This table gives computed mean nearest-neighbour distance and density for 10 crystals of space group Cm. The calculations used PBE as implemented in VASP. The mean atomic mass is not a computed result. It follows directly from the chemical formula.

```
crystal      mean atomic mass (u)  mean nearest-neighbour distance (Å)  density (g/cm³)
MgZnCdPbTe4                   115                               2.7909              5.3
Hf5PCN3                        98                               2.2550             12.4
Ga2InSbAs2                     88                               2.5531              5.3
Si5Sn4C                        63                               2.3066              4.5
Mg6Sb3As                       59                               2.8009              3.8
Ti2InCN2                       42                               2.1345              6.3
Zn5CuO6                        41                               1.9896              5.5
ZrSiC2                         36                               1.9928              4.8
Sc3Al3Ga2N8                    29                               2.0581              4.8
AlB5P2N4                       17                               1.6013              2.5
```

Among these crystals, the mean nearest-neighbour distance is largest for Mg6Sb3As (2.8009 Å). It is smallest for AlB5P2N4 (1.6013 Å). In most cases, the crystals with a larger mean nearest-neighbour distance also have a higher mean atomic mass.

Mg6Sb3As and Hf5PCN3 run against this trend. Mg6Sb3As has the larger mean nearest-neighbour distance (2.8009 Å against 2.2550 Å). Yet its mean atomic mass is lower (59 u against 98 u). Consider MgZnCdPbTe4 and Mg6Sb3As. Their mean nearest-neighbour distances are close (2.7909 Å and 2.8009 Å). Their mean atomic masses are clearly different (115 u and 59 u).